# Density and volume per atom for a set of crystals of space group R3m

Using GPAW with r2SCAN, we calculated the density and volume per atom of 10 crystals of space group R3m. The results are tabulated here. The mean atomic mass is not a calculated result but follows from the formula.

```
crystal    density (g/cm³)  mean atomic mass (u)  volume per atom (Å³)
Ag3Au3Sn2            12.38                 144.0                  19.3
ZnHgTeS               6.52                 106.4                  27.1
KGeI3                 3.72                  98.5                  43.9
RbBrO3                3.93                  42.7                  18.0
SiSn3                 5.14                  96.1                  31.1
AlHgSbS               5.69                  95.3                  27.8
KIO3                  3.97                  42.8                  17.9
NaIO3                 3.70                  39.6                  17.8
RbIO3                 4.61                  52.1                  18.8
ZnHgSeS               6.47                  94.3                  24.2
```

- Across the set, volume per atom spans 17.8 Å³ (NaIO3) to 43.9 Å³ (KGeI3).
- A higher mean atomic mass mostly goes with a larger volume per atom, though not in every case.
- Compared with SiSn3, Ag3Au3Sn2 has a higher mean atomic mass (144.0 u versus 96.1 u) and yet a smaller volume per atom (19.3 Å³ versus 31.1 Å³).